In this section we turn to 8 crystals that contain selenium, whose density of states near the Fermi level and volume per atom were calculated with PBEsol using the unnamed code and are set out in the table below.

\begin{tabular}{lrrr}
\hline
crystal & structure & DOS within 0.2 eV of the Fermi level (states/eV per atom) & volume per atom (Å³) \\
\hline
GaGeBiSe4 & I-4m2 & 0.162 & 24.85 \\
NaTiSe2 & R-3m & 0.571 & 20.27 \\
SrSnSe3 & P6\_3/mmc & 0.453 & 27.26 \\
TaBiSe4 & Cmmm & 0.223 & 27.49 \\
Ta2Se5 & Cmmm & 0.580 & 27.52 \\
Cd2SeS & P4/nmm & 0.149 & 20.99 \\
Cd3Ni3Se4 & Pm & 0.487 & 19.35 \\
PtSe2 & Pnnm & 0.537 & 20.46 \\
\hline
\end{tabular}

Among these crystals the volume per atom is largest for Ta2Se5, at 27.52 Å³, and smallest for Cd3Ni3Se4, at 19.35 Å³. No clear connection between the density of states near the Fermi level and the volume per atom can be made out in this table. NaTiSe2 and Ta2Se5 have nearly the same density of states near the Fermi level, 0.571 states/eV per atom and 0.580 states/eV per atom, but their volumes per atom differ clearly, at 20.27 Å³ and 27.52 Å³.